**Calculated density and volume per atom for crystals of space group P2_13**

Below are the calculated density and volume per atom of 6 crystals of space group P2_13. The calculations used PBE as implemented in the unnamed plane-wave code. The mean atomic mass is not a result of the calculations, but follows directly from the chemical formula.

```json
[
  {"crystal": "BO", "density (g/cm³)": 1.9, "volume per atom (Å³)": 11.86, "mean atomic mass (u)": 13},
  {"crystal": "FeGe", "density (g/cm³)": 8.4, "volume per atom (Å³)": 12.66, "mean atomic mass (u)": 64},
  {"crystal": "MgB", "density (g/cm³)": 2.2, "volume per atom (Å³)": 13.14, "mean atomic mass (u)": 18},
  {"crystal": "AlPt", "density (g/cm³)": 12.4, "volume per atom (Å³)": 14.85, "mean atomic mass (u)": 111},
  {"crystal": "BaMo", "density (g/cm³)": 7.7, "volume per atom (Å³)": 25.26, "mean atomic mass (u)": 117},
  {"crystal": "PdBr", "density (g/cm³)": 6.0, "volume per atom (Å³)": 25.63, "mean atomic mass (u)": 93}
]
```

The largest volume per atom in the table belongs to PdBr (25.63 Å³), the smallest to BO (11.86 Å³). Crystals with a higher mean atomic mass tend to have a larger volume per atom as well, though not in every case. A departure from this pattern is seen for FeGe and MgB. Their mean atomic masses are 64 u and 18 u, so FeGe has the higher mean atomic mass, but the volumes per atom are 12.66 Å³ and 13.14 Å³, so the volume per atom of FeGe is smaller.